# Table of volume per atom and Fermi velocity for crystals that contain bismuth

The table lists the volume per atom and Fermi velocity of 9 crystals that contain bismuth. All values were calculated with PBEsol in Quantum ESPRESSO.

```
crystal           volume per atom (Å³)  mean Fermi velocity (×10⁵ m/s)
GaBi (P4/nmm)                     25.7                            6.13
GaBiN2 (P-4m2)                    15.5                            3.71
BiTe (R-3m)                       31.9                           11.29
InBi (rock salt)                  29.9                           11.13
MnBi (NiAs type)                  21.9                            5.75
AgPtRhBi (F-43m)                  17.4                            3.58
NiBi (NiAs type)                  18.9                            6.27
NaPtRhBi (F-43m)                  17.7                            2.63
RhBi (NiAs type)                  20.7                            6.28
```

The volume per atom and the Fermi velocity tend to rise together. A larger volume per atom mostly goes with a higher Fermi velocity. One exception is GaBi. It has a larger volume per atom than RhBi (25.7 Å³ against 20.7 Å³), but a lower Fermi velocity (6.13 ×10⁵ m/s against 6.28 ×10⁵ m/s).